### The band gap, density and mean nearest-neighbour distance of crystals of space group Pmmm that contain lead

For 8 crystals of space group Pmmm that contain lead, the band gap, density and mean nearest-neighbour distance were calculated with r2SCAN using the unnamed plane-wave code and are given below. The mean atomic mass is not a calculated result but follows from the chemical formula.

| crystal | band gap (eV) | density (g/cm³) | mean nearest-neighbour distance (Å) | mean atomic mass (u) |
|---|---|---|---|---|
| Ca3PbSe4 | 2.2 | 4.92 | 2.98 | 80.41 |
| Pb6Te3SeS2 | 0.5 | 7.82 | 3.09 | 147.42 |
| Ti2Pb2N3F3 | 0.2 | 7.73 | 2.16 | 60.91 |
| In3Ru2Pb | 0.0 | 9.64 | 2.76 | 125.63 |
| Cd2Pb2Te3Se | 0.0 | 7.57 | 3.06 | 137.62 |
| Mg2Pb2Te3Se | 0.0 | 6.47 | 3.05 | 115.60 |
| Sn3Pb3Te5S | 0.0 | 7.04 | 3.14 | 137.32 |
| AlCuPbAs2 | 0.0 | 5.76 | 2.63 | 89.51 |

Among these crystals, the mean nearest-neighbour distance of Sn3Pb3Te5S is largest, at 3.14 Å. That of Ti2Pb2N3F3 is smallest, at 2.16 Å. Crystals with a larger mean nearest-neighbour distance tend to have a higher mean atomic mass as well. Ca3PbSe4 departs from this trend: its mean nearest-neighbour distance of 2.98 Å exceeds the 2.76 Å of In3Ru2Pb, yet its mean atomic mass of 80.41 u is lower than the 125.63 u of In3Ru2Pb.